### Results for crystals of space group Fd-3m: density, mean nearest-neighbour distance and formation energy

Collected below are the density, mean nearest-neighbour distance and formation energy of 8 crystals of space group Fd-3m, obtained from PBEsol+D3(BJ) calculations carried out with GPAW. Unlike the other columns, the mean atomic mass requires no calculation, since it is fixed by the formula.

| crystal | density (g/cm³) | mean nearest-neighbour distance (Å) | formation energy (eV/atom) | mean atomic mass (u) |
|---|---|---|---|---|
| CO2 | 2.330 | 1.366 | −0.397 | 14.7 |
| SiO2 | 1.921 | 1.616 | −2.737 | 20.0 |
| GeO2 | 2.711 | 1.733 | −1.446 | 34.9 |
| SnO2 | 2.931 | 1.907 | −1.207 | 50.2 |
| LiZn | 4.583 | 2.572 | −0.215 | 36.2 |
| LiGa | 4.531 | 2.633 | −0.388 | 38.3 |
| LiAl | 1.862 | 2.699 | −0.185 | 17.0 |
| LiCd | 5.886 | 2.796 | −0.280 | 59.7 |

Of the crystals listed, LiCd has the largest mean nearest-neighbour distance, at 2.796 Å, and CO2 the smallest, at 1.366 Å. Broadly speaking, mean nearest-neighbour distance and formation energy move together: the crystals whose mean nearest-neighbour distance is larger mostly show a higher formation energy. Counter to this trend, the mean nearest-neighbour distance of GeO2 (1.733 Å) is larger than that of CO2 (1.366 Å), and yet the formation energy of GeO2 (−1.446 eV/atom) is lower than that of CO2 (−0.397 eV/atom).